Let's start with the table. It holds the work function, band gap, surface energy and mean nearest-neighbour distance of 7 films that contain sulfur, all computed with LDA in GPAW.

| crystal | crystal structure | film | work function (eV) | band gap (eV) | surface energy (J/m²) | mean nearest-neighbour distance (Å) |
|---|---|---|---|---|---|---|
| NaNbSeS(11-20) | P-6m2 | 5.1 Å | 4.189 | 0.00 | 1.3 | 2.524 |
| PdPtSe2S2(001) | P2_1/c | 11.3 Å | 4.856 | 0.00 | 0.8 | 2.266 |
| LiFeS2(10-10) | P-3m1 | 11.6 Å | 4.969 | 0.00 | 0.6 | 2.252 |
| Nb2S5(010) | Pmmn | 22.6 Å | 5.630 | 0.00 | 0.6 | 2.249 |
| CuS2(001) | Pa-3 | 8.6 Å | 5.375 | 0.00 | 0.4 | 2.136 |
| SeS(001) | P4/mmm | 16.5 Å | 5.694 | 0.00 | 0.3 | 2.591 |
| WMoC2S2(010) | Cm | 5.6 Å | 5.515 | 0.00 | 0.1 | 1.891 |

The surface energy spans from 0.1 J/m² for WMoC2S2(010) up to 1.3 J/m² for NaNbSeS(11-20). As a rough pattern, crystals with a higher surface energy tend to have a smaller work function, though not every pair follows it. Not every pair fits. For Nb2S5(010) the surface energy is 0.6 J/m² and for CuS2(001) it is 0.4 J/m², so Nb2S5(010) is ahead there. Its work function, however, is larger: 5.630 eV for Nb2S5(010), 5.375 eV for CuS2(001).